We computed the volume per atom, formation energy and net spin moment per atom of 18 crystals that contain europium at the PBE+U level in VASP, and the table gathers the values. The mean atomic mass in the table is not a calculated quantity. It follows directly from the chemical formula.

| crystal | volume per atom (Å³) | formation energy (eV/atom) | mean atomic mass (u) | net moment per atom (μB) |
|---|---|---|---|---|
| EuTiGe3O9 (P-6c2) | 14.6 | −2.60 | 40.12 | 0.500 |
| EuZnF4 (Cmcm) | 15.1 | −3.32 | 48.89 | 1.167 |
| EuInF5 (P2_12_12_1) | 15.8 | −3.39 | 51.68 | 1.000 |
| EuAl4Co (Pmma) | 18.3 | −0.42 | 53.14 | 0.000 |
| Eu3Rh4Si16 (I4/mmm) | 18.0 | −0.40 | 57.26 | 0.297 |
| Eu2BN2F (Pnma) | 17.5 | −1.95 | 60.29 | 2.333 |
| EuB2Se4 (R-3) | 26.8 | −0.90 | 69.92 | 1.000 |
| EuCo5As3 (Cmcm) | 14.7 | −0.40 | 74.60 | 0.638 |
| EuTa2Bi2O9 (Aea2) | 14.4 | −2.83 | 76.84 | 0.500 |
| Eu2Mo3Si4 (P2_1/c) | 17.7 | −0.34 | 78.23 | 1.532 |
| Eu6Zn23Si (Fm-3m) | 19.6 | −0.18 | 81.45 | 0.000 |
| EuZn8Cd3 (I4_1/amd) | 18.7 | −0.14 | 84.35 | 0.000 |
| EuTiGe2 (Cmmm) | 22.1 | −0.45 | 86.27 | 1.768 |
| EuGa3Pd (Cmcm) | 20.5 | −0.63 | 93.51 | 0.000 |
| EuRu2Ge (P6_3/mmc) | 18.4 | −0.13 | 106.68 | 1.475 |
| Eu10Zn3AlRu6 (R3) | 25.2 | 0.10 | 117.46 | 3.492 |
| Eu3Pd3Bi4 (I-43d) | 27.8 | −0.63 | 161.11 | 0.000 |
| EuPt2Bi2 (P4/nmm) | 26.3 | −0.54 | 192.02 | 0.000 |

The net spin moment per atom and the volume per atom do not appear to be related in any systematic way here.